# A table of gap between filled and empty levels and change in volume per atom for selenium-doped crystals that contain fluorine

The gap between filled and empty levels and change in volume per atom shown for these 8 selenium-doped crystals that contain fluorine are calculated values, obtained with PBEsol in Quantum ESPRESSO.

| crystal | crystal structure | defect | gap between filled and empty levels (eV) | change in volume (%) |
|---|---|---|---|---|
| Cs2IF | P4/mbm | Se-doped, cell of 32 atoms | 0.638 | -1.1 |
| Sr2AsF | P4/mmm | Se-doped, −3% biaxial strain in the (001) plane, cell of 32 atoms | 0.000 | -0.2 |
| BaBrF | P4/nmm | Se-doped, cell of 24 atoms | 0.192 | 0.4 |
| PbClF | P4/nmm | Se-doped, cell of 24 atoms | 0.150 | 0.7 |
| Cs4IClF2 | P4/m | Se-doped, cell of 32 atoms | 0.078 | 1.8 |
| SrHF | I-4m2 | Se-doped, +0.75% biaxial strain in the (001) plane, cell of 24 atoms | 0.000 | 5.2 |
| Ba2HF3 | R3m | Se-doped, cell of 24 atoms | 0.000 | 6.8 |
| CaF2 | fluorite | Se-doped, cell of 24 atoms | 0.000 | 9.2 |

Sorting the table by gap between filled and empty levels reveals a broad trend: crystals with a larger gap between filled and empty levels mostly have a smaller change in volume per atom. Se-doped Cs4IClF2 and Se-doped Sr2AsF do not fit the pattern. The gap between filled and empty levels of Se-doped Cs4IClF2, 0.078 eV, is larger than that of Se-doped Sr2AsF, 0.000 eV, but its change in volume per atom is larger: 1.8 % versus -0.2 %.